### Table of transverse speed of sound, formation energy and Young's modulus for crystals that contain antimony

For 16 crystals that contain antimony I calculated the transverse speed of sound, formation energy and Young's modulus with PBE+D3 in CP2K. The results are in the table that follows.

| crystal | transverse speed of sound (km/s) | formation energy (eV/atom) | Young's modulus (GPa) |
|---|---|---|---|
| In2SbP (P-4m2) | 2.12 | -0.152 | 60.23 |
| B4SbAs3 (P-43m) | 4.55 | 0.138 | 256.51 |
| Ca4SbAs (I4mm) | 2.94 | -0.952 | 69.79 |
| Al2Ga3Sb3N2 (Imm2) | 2.67 | -0.127 | 95.70 |
| GaBSbAs (R3m) | 3.22 | 0.058 | 137.12 |
| GeSn2Sb (Cm) | 1.74 | 0.076 | 54.63 |
| Al2Ga3Sb3P2 (Imm2) | 2.86 | -0.274 | 90.69 |
| AlBSbAs (R3m) | 3.45 | 0.031 | 133.72 |
| LiSbSe2 (R-3m) | 2.31 | -0.666 | 67.98 |
| BaSb2 (P6/mmm) | 1.32 | -0.672 | 27.51 |
| LiSbTe2 (R-3m) | 2.02 | -0.474 | 57.61 |
| Al3SbAsP (P3m1) | 3.29 | -0.375 | 95.72 |
| Al3InSb2As2 (Pmm2) | 2.67 | -0.259 | 79.02 |
| Al4SbAs3 (P-43m) | 3.16 | -0.394 | 95.26 |
| LiSbS2 (R-3m) | 2.80 | -0.757 | 76.37 |
| Al3Sb2As (I-4m2) | 2.88 | -0.258 | 83.51 |

No crystal in the table exceeds B4SbAs3 in transverse speed of sound (4.55 km/s), and none falls below BaSb2 (1.32 km/s). Sorting the table by transverse speed of sound puts most crystals in a similar order by Young's modulus, so a higher transverse speed of sound usually means a higher Young's modulus. I find that Ca4SbAs and Al2Ga3Sb3N2 break the tendency. Ca4SbAs has the higher transverse speed of sound (2.94 km/s to 2.67 km/s), while its Young's modulus, 69.79 GPa, is lower than that of Al2Ga3Sb3N2, 95.70 GPa.